# Density, minimum optical phonon frequency and formation energy, crystals of space group C222

Calculated with SevenNet-l3i5 in SevenNet: density, minimum optical phonon frequency and formation energy for 14 crystals of space group C222.

| crystal | density (g/cm³) | min. optical phonon at Γ (cm⁻¹) | formation energy (eV/atom) |
|---|---|---|---|
| SnC2O6 | 3.503 | −182.5 | −0.86 |
| CuAuSn8 | 7.888 | 28.5 | −0.03 |
| Al4Ni2Mo3 | 6.616 | −96.0 | −0.09 |
| Ta3Al4Ni2 | 9.130 | −64.0 | −0.16 |
| ZrV3Si8 | 4.718 | 96.4 | −0.46 |
| Ti3NbSi8 | 4.448 | 137.9 | −0.58 |
| Ge2CO6 | 3.481 | −146.3 | −1.26 |
| In8CdPd | 7.259 | 23.3 | −0.13 |
| ZrHf3Si8 | 7.262 | 78.6 | −0.54 |
| Si2CO6 | 2.561 | −132.8 | −2.08 |
| Sn2CO6 | 3.777 | −154.5 | −1.08 |
| Zr2GeO6 | 2.808 | 37.7 | −2.61 |
| AuHgGe8 | 7.734 | 24.7 | 0.19 |
| ZrTi3S8 | 3.313 | −93.2 | −1.21 |

On the whole, density follows formation energy: the higher the formation energy, the higher the density, with exceptions. One exception: the formation energy of Al4Ni2Mo3 is higher than that of Ta3Al4Ni2, −0.09 eV/atom against −0.16 eV/atom, yet its density, 6.616 g/cm³, is lower than 9.130 g/cm³. The 5 crystals that contain oxygen have a mean formation energy of −1.58 eV/atom, the rest −0.33 eV/atom. Series with one element going down its group: Si2CO6 −2.08 eV/atom, Ge2CO6 −1.26 eV/atom, Sn2CO6 −1.08 eV/atom. Formation energy rises at each step. Negative frequencies in the table stand for imaginary modes, so the structure is not stable in this form.